Below are maximum atomic spin moment, work function and density of states near the Fermi level for 9 films that contain copper. They come from calculations with PBEsol, carried out in VASP.

```json
[
  {"crystal": "CuSnO2(100)", "crystal structure": "I4mm", "film": "3.8 Å", "max. spin moment of an atom (μB)": 0.0, "work function (eV)": 4.776, "DOS within 0.2 eV of the Fermi level (states/eV per atom)": 0.2},
  {"crystal": "CoNiCu2(100)", "crystal structure": "I-4m2", "film": "3.5 Å", "max. spin moment of an atom (μB)": 1.7, "work function (eV)": 4.846, "DOS within 0.2 eV of the Fermi level (states/eV per atom)": 1.1},
  {"crystal": "NiCu(110)", "crystal structure": "C2/m", "film": "4.7 Å", "max. spin moment of an atom (μB)": 0.5, "work function (eV)": 4.451, "DOS within 0.2 eV of the Fermi level (states/eV per atom)": 1.3},
  {"crystal": "GdAl3Cu(100)", "crystal structure": "I4mm", "film": "8.3 Å", "max. spin moment of an atom (μB)": 6.8, "work function (eV)": 4.160, "DOS within 0.2 eV of the Fermi level (states/eV per atom)": 0.6},
  {"crystal": "Al2CoCu3(11-20)", "crystal structure": "R-3m", "film": "5.8 Å", "max. spin moment of an atom (μB)": 1.2, "work function (eV)": 4.503, "DOS within 0.2 eV of the Fermi level (states/eV per atom)": 0.7},
  {"crystal": "Fe5Cu2(110)", "crystal structure": "–", "film": "14 Å, Cu at the surface", "max. spin moment of an atom (μB)": 2.3, "work function (eV)": 4.815, "DOS within 0.2 eV of the Fermi level (states/eV per atom)": 1.0},
  {"crystal": "Co2CuAg(010)", "crystal structure": "Cm", "film": "5.2 Å", "max. spin moment of an atom (μB)": 1.8, "work function (eV)": 4.425, "DOS within 0.2 eV of the Fermi level (states/eV per atom)": 1.0},
  {"crystal": "NiCu3(11-20)", "crystal structure": "R-3m", "film": "7.5 Å", "max. spin moment of an atom (μB)": 0.5, "work function (eV)": 4.462, "DOS within 0.2 eV of the Fermi level (states/eV per atom)": 0.6},
  {"crystal": "CrCuSe2(11-20)", "crystal structure": "R3m", "film": "3.7 Å", "max. spin moment of an atom (μB)": 3.0, "work function (eV)": 4.815, "DOS within 0.2 eV of the Fermi level (states/eV per atom)": 0.4}
]
```

The largest maximum atomic spin moment in the table belongs to GdAl3Cu(100) (6.8 μB), the smallest to CuSnO2(100) (0.0 μB). In this table I see no clear relation between work function and maximum atomic spin moment.